### Point defects in crystals that contain selenium and their change in volume per atom and distance to the site's neighbours

The table below lists 9 point defects in crystals that contain selenium with their change in volume per atom and distance to the site's neighbours. All values were calculated with rev-vdW-DF2 in VASP 6.6.1.

```
crystal      crystal structure                      defect  change in volume (%)  mean distance to neighbours (Å)
ZrSe2                CdI2 type  Lu-doped, cell of 27 atoms                -0.010                           2.7679
MoSeS                    P-3m1                    8.33% Sb                 0.817                           2.7928
HfSe2                CdI2 type                      25% Ga                -2.359                           2.6455
HfPt3Te4Se4               P3m1   I-doped, cell of 36 atoms                 0.189                           2.7053
GaIn3Se4                  P3m1                    8.33% Si                -0.874                           2.4573
WMoTe2Se2                P-6m2  Fe-doped, cell of 24 atoms                -0.237                           2.5044
Mo2TeSe3                  Imm2                      25% Bi                 9.113                           2.8507
Ge4Se3S                     Pm                    16.7% Bi                 4.718                           2.8993
InGe2SbSe5                P3m1  Pb-doped, cell of 36 atoms                 0.738                           2.9946
```

Mo2TeSe3 with 25% Bi comes out on top in change in volume per atom, at 9.113 %, while HfSe2 with 25% Ga sits at the bottom with -2.359 %. If you compare pairs of crystals, the one with the larger change in volume per atom mostly also has the larger distance to the site's neighbours. Not every pair follows this. For Mo2TeSe3 with 25% Bi the change in volume per atom is 9.113 % and the distance to the site's neighbours is 2.8507 Å. For Pb-doped InGe2SbSe5 they are 0.738 % and 2.9946 Å. So the larger change in volume per atom here comes with the smaller distance to the site's neighbours.